Calculated minimum optical phonon frequency, volume per atom and maximum zone-centre phonon frequency without LO shift for crystals that contain oxygen

We ran MACE-MPA-0 calculations in MACE on 10 crystals that contain oxygen, and the table shows the resulting minimum optical phonon frequency, volume per atom and maximum zone-centre phonon frequency without LO shift. Note on the columns: the mean atomic mass follows from the formula alone and does not depend on the calculations.

| crystal | min. optical phonon at Γ (cm⁻¹) | volume per atom (Å³) | max. phonon at Γ, no LO shift (cm⁻¹) | mean atomic mass (u) |
|---|---|---|---|---|
| SrCa2IrO6 (Fm-3m) | -233.80 | 15.168 | 808.9 | 45.6 |
| Na2TaNbO6 (P4/mmm) | -150.60 | 12.755 | 882.6 | 41.6 |
| Mg3BeO4 (Cm) | -148.77 | 10.913 | 677.5 | 18.2 |
| Ba3Ta2PbO9 (P6_3/mmc) | -135.22 | 17.346 | 795.9 | 75.0 |
| CdO (R3m) | 34.01 | 17.058 | 431.5 | 64.2 |
| La2YO2 (I4/mmm) | 40.29 | 28.501 | 382.5 | 79.7 |
| Zn4CuO5 (R3m) | 46.13 | 12.323 | 512.5 | 40.5 |
| Y2MnCoO6 (P-6m2) | 59.94 | 12.898 | 731.7 | 38.8 |
| HfGeO4 (Pc) | 93.44 | 10.710 | 740.5 | 52.5 |
| AlGa3O6 (Cm) | 109.86 | 10.538 | 728.5 | 33.2 |

Sorting the table by volume per atom shows the mean atomic mass mostly rising with it, so crystals with a larger volume per atom usually have a higher mean atomic mass. The tendency does not hold for Y2MnCoO6 and HfGeO4. Although the volume per atom of Y2MnCoO6 is larger (12.898 Å³ against 10.710 Å³), its mean atomic mass is lower than that of HfGeO4 (38.8 u against 52.5 u).

Mg3BeO4 and HfGeO4 have nearly the same volume per atom, 10.913 Å³ and 10.710 Å³, yet their mean atomic mass differs clearly, at 18.2 u and 52.5 u. Looking at the volume per atom, the values span from 10.538 Å³ for AlGa3O6 to 28.501 Å³ for La2YO2. The phonon frequencies below follow the usual convention of writing imaginary values as negative ones, which means that a structure with a negative entry is not stable in this form.